Point defects in crystals that contain carbon: outward shift of the neighbours, defect formation energy and maximum shift of a host atom

Calculations with PET-MAD-S 1.6 in UPET 0.3.1 gave outward shift of the neighbours, defect formation energy and maximum shift of a host atom for 10 point defects in crystals that contain carbon. The results are listed below.

```
crystal     crystal structure                                               defect  mean outward shift of neighbours (Å)  defect formation energy (eV)  max. shift of a host atom (Å)
Ta2NbC3                 P-3m1  C vacancy (next to 3 Nb and 3 Ta), cell of 23 atoms                                  0.03                         0.523                           0.06
Si3GeSn2C4                 Cm    Ge-on-Si antisite (site 2 of 3), cell of 30 atoms                                  0.08                         1.029                           0.24
Hf2Ti3C2N3                R3m  C vacancy (next to 3 Hf and 3 Ti), cell of 39 atoms                                  0.07                         1.640                           0.10
Ti5Si3C              P6_3/mcm                   Si-on-C antisite, cell of 36 atoms                                  0.23                         1.750                           0.23
ZrHfAl4C5                 R3m            C vacancy (site 3 of 5), cell of 32 atoms                                  0.13                         2.010                           0.14
LuNi2B2C               I4/mmm                          B vacancy, cell of 29 atoms                                 −0.15                         2.334                           0.15
VSiC2                    P3m1     Si-on-C antisite (next to 4 V), cell of 32 atoms                                  0.35                         3.197                           0.87
Nb2Si3C5                 P3m1            C vacancy (site 1 of 5), cell of 39 atoms                                  0.23                         3.234                           0.55
Zr3CN2                   C2/m            N vacancy (site 3 of 3), cell of 23 atoms                                  0.04                         3.488                           0.05
Ti2CN                    R-3m                         Ti vacancy, cell of 27 atoms                                  0.07                         6.303                           0.10
```

In this table, the defect formation energy does not follow the outward shift of the neighbours in any clear way. All defects are neutral. Energies refer to exchange of atoms with the pure elements.